### Calculated band gap, density and lattice parameter a for crystals with the rock-salt structure

Calculated band gap, density and lattice parameter a for 20 crystals with the rock-salt structure. Method r2SCAN, program VASP 6.6.1.

| crystal | band gap (eV) | density (g/cm³) | a (Å) |
|---|---|---|---|
| HfC | 0.00 | 12.7 | 4.63 |
| NbC | 0.00 | 7.8 | 4.48 |
| InAs | 0.00 | 6.8 | 5.69 |
| ZrC | 0.00 | 6.6 | 4.71 |
| AgBr | 1.25 | 6.4 | 5.78 |
| GaAs | 0.00 | 6.3 | 5.33 |
| SnTe | 0.13 | 6.3 | 6.37 |
| BaO | 2.37 | 5.9 | 5.58 |
| ZrS | 0.00 | 5.7 | 5.23 |
| ZrB | 0.00 | 5.7 | 4.91 |
| MgSe | 2.44 | 4.2 | 5.46 |
| BaS | 2.51 | 4.2 | 6.45 |
| SiC | 0.00 | 4.1 | 4.02 |
| TiSi | 0.00 | 3.8 | 5.09 |
| CaSe | 2.52 | 3.8 | 5.94 |
| NaI | 4.45 | 3.7 | 6.44 |
| RbBr | 4.89 | 3.3 | 6.93 |
| RbCl | 5.56 | 2.8 | 6.62 |
| KF | 6.91 | 2.6 | 5.32 |
| NaCl | 6.02 | 2.2 | 5.59 |

- Crystals with a higher density mostly have a smaller band gap.
- Exception: BaO has the higher density (5.9 g/cm³ vs 3.8 g/cm³ for TiSi), but its band gap is larger (2.37 eV vs 0.00 eV).
- Mean band gap: 0.00 eV for the 4 crystals that contain carbon, 2.44 eV for the others.